Calculated elastic constant C33, mean nearest-neighbour distance, Poisson's ratio and Young's modulus of crystals of space group P4/mmm

Calculated elastic constant C33, mean nearest-neighbour distance, Poisson's ratio and Young's modulus are tabulated for 10 crystals of space group P4/mmm. Calculations were done with r2SCAN in VASP.

| crystal | C33 (GPa) | mean nearest-neighbour distance (Å) | Poisson's ratio | Young's modulus (GPa) |
|---|---|---|---|---|
| HfAl | 173.57 | 2.962 | 0.253 | 176.3 |
| Ba6SiGeO2 | 84.49 | 2.905 | 0.232 | 68.9 |
| GeSnS2 | 156.80 | 2.809 | 0.258 | 89.3 |
| Li6BiAs | 51.59 | 2.752 | 0.176 | 67.3 |
| Y2PN | 242.60 | 2.665 | 0.199 | 200.4 |
| NiSi | 266.73 | 2.452 | 0.433 | 81.0 |
| BaNbPO2 | 248.97 | 2.342 | 0.261 | 190.9 |
| BaZr2PbO6 | 324.05 | 2.260 | 0.270 | 230.5 |
| SrAgO2 | 142.00 | 2.249 | 0.283 | 137.5 |
| BaCaZr2O6 | 335.68 | 2.237 | 0.278 | 220.3 |

A tendency is seen: as the Young's modulus rises, the elastic constant C33 mostly rises with it. Against this trend, the elastic constant C33 of HfAl (173.57 GPa) is lower than that of NiSi (266.73 GPa), even though the Young's modulus of HfAl (176.3 GPa) is higher than that of NiSi (81.0 GPa). The elastic constant C33 ranges from 51.59 GPa for Li6BiAs to 335.68 GPa for BaCaZr2O6.